# Density of states near the Fermi level, Fermi velocity and mean nearest-neighbour distance of crystals that contain boron

We ran PBEsol calculations in VASP on 12 crystals that contain boron, and the table shows the resulting density of states near the Fermi level, Fermi velocity and mean nearest-neighbour distance. The mean atomic mass is not a result of the calculations but follows directly from the chemical formula.

```
crystal	structure	DOS within 0.2 eV of the Fermi level (states/eV per atom)	mean atomic mass (u)	mean Fermi velocity (×10⁵ m/s)	mean nearest-neighbour distance (Å)
BC2O	Pmm2	0.164	12.7	6.24	1.3718
BSi2N	Pmm2	0.178	20.2	8.16	1.7835
B2PN	R-3m	0.247	16.7	10.08	1.9139
InBSbN	Pmm2	0.253	65.3	7.30	1.9735
GaBAs2	R-3m	0.355	57.6	10.13	2.4002
ZrVB2	P4/mmm	0.381	40.9	6.15	2.2764
WB	Cmcm	0.397	97.3	6.66	2.0873
BAsPN	P3m1	0.410	32.7	3.92	1.7736
CoB	CsCl type	0.413	34.9	3.02	2.1276
TiB	rock salt	0.595	29.3	5.78	2.2451
FeB	Cmcm	0.798	33.3	2.53	1.9642
CeBC	I4mm	1.048	54.3	2.12	1.7639
```

CeBC shows the highest density of states near the Fermi level in this set, 1.048 states/eV per atom, and BC2O the lowest, 0.164 states/eV per atom. As a rule of thumb for this table, a higher density of states near the Fermi level goes along with a lower Fermi velocity, though not in every case. The tendency does not hold for GaBAs2 and BC2O. Although the density of states near the Fermi level of GaBAs2 is higher (0.355 states/eV per atom against 0.164 states/eV per atom), its Fermi velocity is higher than that of BC2O (10.13 ×10⁵ m/s against 6.24 ×10⁵ m/s).